Using HSEsol in VASP 6.6.1, band gaps were calculated for 9 crystals that contain boron, and the table gives the results. All structures come from an earlier relaxation with PBE, a different method. The mean atomic mass is not a result of the calculations but follows directly from the formula.

| crystal | structure | mean atomic mass (u) | band gap (eV) |
|---|---|---|---|
| B2SbN | P3m1 | 39.3 | 0.000 |
| Ga4BAs5 | R3m | 66.4 | 0.421 |
| Ag3BSe3 | R-3c | 81.6 | 0.828 |
| Al3GaB2As6 | Cm | 51.8 | 0.986 |
| Al2GaB3P3N3 | P31m | 24.3 | 1.835 |
| ScBN2 | P3m1 | 20.9 | 3.222 |
| BSbO4 | P6_422 | 32.8 | 3.700 |
| BN | zinc blende | 12.4 | 5.682 |
| YScB2O6 | R-3 | 25.1 | 6.514 |

- On the whole, the crystals with a higher mean atomic mass are those with a smaller band gap, with some exceptions.
- Ag3BSe3 runs against this: its mean atomic mass is higher than that of B2SbN (81.6 u against 39.3 u), yet its band gap, 0.828 eV, is larger than the 0.000 eV of B2SbN.
- With 6.514 eV, YScB2O6 has the largest band gap in the table, while B2SbN has the smallest, 0.000 eV.